Crystals of space group P-62m that contain copper: densities

Here we look at 8 crystals of space group P-62m that contain copper. Their densities were calculated with PBE, using the unnamed plane-wave code, and are given in the table. The mean atomic mass in the table is not a calculated result, since it follows directly from the formula.

```
crystal	density (g/cm³)	mean atomic mass (u)
CuAu5	16.93	174.7
Ni2Cu	8.92	60.3
NiCu2	8.91	61.9
NiCu5	8.87	62.7
Al2Cu	4.41	39.2
Mg3Zr2CuSi3	4.17	44.8
Al5Cu	3.50	33.1
Sr3CuH2	2.59	54.7
```

Crystals with a higher mean atomic mass mostly also have a higher density. This does not hold for NiCu5 and Ni2Cu, though: the mean atomic mass of NiCu5 is higher (62.7 u compared with 60.3 u), yet its density is lower than that of Ni2Cu (8.87 g/cm³ compared with 8.92 g/cm³). The density is the mean atomic mass divided by the volume per atom. With the mass in u and the volume in Å³, multiplying by 1.6605 gives the density in g/cm³. Looking at the density, the two ends are CuAu5 (16.93 g/cm³) and Sr3CuH2 (2.59 g/cm³). Because PBE tends to make volumes slightly too large, the densities it gives are usually slightly too low.